### Table of surface energy and ionisation energy for films that contain boron

Calculated values, PBEsol in Quantum ESPRESSO: surface energy and ionisation energy for 11 films that contain boron, one row per crystal.

```
crystal       crystal structure    film  surface energy (J/m²)  ionisation energy (eV)
In2BAs3(100)               Imm2   7.8 Å                   0.43                   4.795
GaBN2(11-20)               P3m1   8.6 Å                   0.61                   5.211
GaBP2(11-20)                R3m   3.5 Å                   0.61                   5.699
LiBO2(010)               P2_1/c   8.7 Å                   0.62                   6.413
B2PN(11-20)                 R3m   7.2 Å                   0.73                   5.029
GaB2As3(110)             Cmc2_1  16.1 Å                   0.94                   4.725
Al2BP3(100)               I-4m2   7.2 Å                   0.97                   5.099
B4PN3(11-20)               P3m1   4.0 Å                   1.10                   5.097
B3Sb2As(100)               Imm2   7.2 Å                   1.39                   4.957
AlB2N3(100)               I-4m2   4.1 Å                   2.63                   5.295
BN(11-20)              wurtzite   3.8 Å                   2.84                   6.247
```

BN(11-20) has the highest surface energy in the table (2.84 J/m²), and In2BAs3(100) has the lowest surface energy (0.43 J/m²). The surface energy does not follow the ionisation energy in any obvious way here.